For 10 crystals that contain tin we calculated the mean nearest-neighbour distance and density with PET-MAD-S 1.6 in UPET, and the table collects the results. Unlike the other columns, the mean atomic mass is fixed by the formula alone.

```
crystal     structure  mean nearest-neighbour distance (Å)  density (g/cm³)  mean atomic mass (u)
SiGeSn2O8          P1                                1.775              3.6                    39
BaSnF6           R-3m                                2.079              5.1                    46
Si4Sn3C          Pmm2                                2.296              4.6                    60
Si3Ge4Sn        P-4m2                                2.442              4.4                    62
ZnSn3Se2S2     I4/mmm                                2.753              5.6                    80
LiMgPtSn        F-43m                                2.785              8.6                    86
Cd2Sn2Sb3P         C2                                2.665              5.5                   107
NbSnPbC          P3m1                                2.309              8.5                   108
Sn2Te3Se           Pm                                2.835              5.9                   117
SnPb4Se5         R-3m                                3.071              7.6                   134
```

Roughly speaking, the crystals that have the higher density are also the ones with the higher mean atomic mass, though there are exceptions. LiMgPtSn and Sn2Te3Se go against the trend. LiMgPtSn has the higher density of the two (8.6 g/cm³ versus 5.9 g/cm³), but its mean atomic mass of 86 u is lower than the 117 u we get for Sn2Te3Se. Compare the volumes per atom: 32.652 Å³ for Sn2Te3Se and 16.637 Å³ for LiMgPtSn. The extra room in Sn2Te3Se more than makes up for its heavier atoms, and because density is mean atomic mass over volume per atom, that explains why Sn2Te3Se is less dense. BaSnF6 and Si3Ge4Sn break the pattern too. BaSnF6 has the higher density of the two (5.1 g/cm³ against 4.4 g/cm³), but its mean atomic mass of 46 u is lower than the 62 u of Si3Ge4Sn. Why is Si3Ge4Sn less dense than BaSnF6 when its atoms are heavier? They take up more room (23.081 Å³ per atom against 15.136 Å³), and density is mean atomic mass over volume per atom. That fully accounts for it.